The table below lists the elastic constant C11, elastic constant C44 and elastic constant C13 of 12 crystals of three elements. All values were calculated with PET-OMat-S in UPET.

| crystal | C11 (GPa) | C44 (GPa) | C13 (GPa) |
|---|---|---|---|
| HfTi5Sn4 (P4/m) | 172.66 | 69 | 71.4 |
| VGaSb (P3_112) | 208.49 | 76 | 85.8 |
| Sc3InN4 (R-3m) | 369.08 | 99 | 89.1 |
| Fe6GeAs (R-3m) | 266.90 | 58 | 95.2 |
| Ni6SbSe2 (I4mm) | 161.78 | 43 | 95.8 |
| Co2NiCu (P3m1) | 298.37 | 61 | 96.2 |
| Ti3Si3N8 (P-6) | 255.07 | 49 | 111.6 |
| CdNi2O4 (I4_1/a) | 192.17 | 61 | 114.8 |
| FeNi3Pt4 (P-4m2) | 270.14 | 102 | 168.5 |
| Ta3WN4 (P-6m2) | 629.27 | 171 | 185.3 |
| RuWN (P4/nmm) | 628.75 | 79 | 197.8 |
| TaRu6W (P4/mmm) | 394.35 | 180 | 218.8 |

Crystals with a higher elastic constant C44 tend to have a higher elastic constant C11 as well. HfTi5Sn4 and Fe6GeAs go against this tendency: HfTi5Sn4 has the higher elastic constant C44 (69 GPa against 58 GPa), yet its elastic constant C11 is lower, 172.66 GPa against 266.90 GPa. In the elastic constant C44 column, the top value is found for TaRu6W and the bottom value for Ni6SbSe2, 180 GPa and 43 GPa respectively.